We calculated the Fermi velocity and density of states near the Fermi level of 12 crystals that contain gold with WC in FLEUR, and the table collects the results. A relaxation with PBEsol preceded these calculations and fixed the structures. The mean atomic mass needs no calculation beyond the formula itself.

```
crystal	mean atomic mass (u)	mean Fermi velocity (×10⁵ m/s)	DOS within 0.2 eV of the Fermi level (states/eV per atom)
Ni3Au (Cu3Au type)	93.3	2.23	1.66
CuAuPt2 (Heusler)	162.7	3.28	0.90
AuW (CsCl type)	190.4	3.75	1.27
CuAuPd2 (P3m1)	118.3	4.23	0.75
AuBiSe2 (P3m1)	141.0	4.53	0.26
Cu2AuSn (P3m1)	110.7	9.24	0.35
AuSn2 (R-3m)	144.8	9.62	0.44
Li2GaAu (F-43m)	70.1	10.43	0.29
Cu3Au (R-3m)	96.9	10.54	0.30
CuAu (P4/mmm)	130.3	10.83	0.31
Zn3Au (Cu3Au type)	98.3	12.40	0.25
Mg2CdAu (Heusler)	89.5	12.81	0.28
```

A higher Fermi velocity tends to go with a lower density of states near the Fermi level in this table. For CuAu and AuBiSe2, the Fermi velocity is 10.83 ×10⁵ m/s and 4.53 ×10⁵ m/s, and the density of states near the Fermi level is 0.31 states/eV per atom and 0.26 states/eV per atom. Here the crystal with the higher Fermi velocity has the higher density of states near the Fermi level, against the tendency.